Computed change in volume per atom, maximum gap near the Fermi level and distance to the site's neighbours of point defects in crystals that contain selenium

Recorded below are the change in volume per atom, maximum gap near the Fermi level and distance to the site's neighbours of 10 point defects in crystals that contain selenium. Every value was calculated with PBE+D3(BJ) using GPAW.

```
crystal   crystal structure                                                                defect  change in volume (%)  max. gap near the Fermi level (eV)  mean distance to neighbours (Å)
HfSeS                    Cm                                                               16.7% N                -2.920                                0.74                            2.056
Al2SeS                P-6m2                                                               12.5% P                -0.855                                0.65                            2.298
WMoSe4                P-6m2                                             P-doped, cell of 24 atoms                -1.407                                0.39                            2.413
MoSeS                 P-6m2                                             P-doped, cell of 24 atoms                -1.209                                0.42                            2.427
In2SeS                P-6m2                    6.25% Si, +0.8% biaxial strain in the (0001) plane                -0.769                                0.29                            2.442
Mo2TeSe3               P3m1                                                              16.7% Cl                -0.551                                0.30                            2.571
HfSe2             CdI2 type                                            Lu-doped, cell of 27 atoms                 0.118                                0.31                            2.754
GaSe                  P-6m2  I-doped, −0.75% biaxial strain in the (0001) plane, cell of 32 atoms                 0.737                                0.79                            2.788
GaInTeSe                R3m                     14.3% I, −1.5% biaxial strain in the (0001) plane                 0.179                                0.64                            2.829
WMoSeS3                P3m1                                            Bi-doped, cell of 36 atoms                 1.152                                0.41                            2.893
```

Of the crystals in the table, Bi-doped WMoSeS3 has the largest change in volume per atom, at 1.152 %, and HfSeS with 16.7% N the smallest, at -2.920 %. On the whole, the distance to the site's neighbours is larger where the change in volume per atom is larger. Al2SeS with 12.5% P and P-doped WMoSe4 do not fit the pattern. With -0.855 %, Al2SeS with 12.5% P has a larger change in volume per atom than P-doped WMoSe4 with -1.407 %, yet the distance to the site's neighbours of Al2SeS with 12.5% P (2.298 Å) is smaller than that of P-doped WMoSe4 (2.413 Å).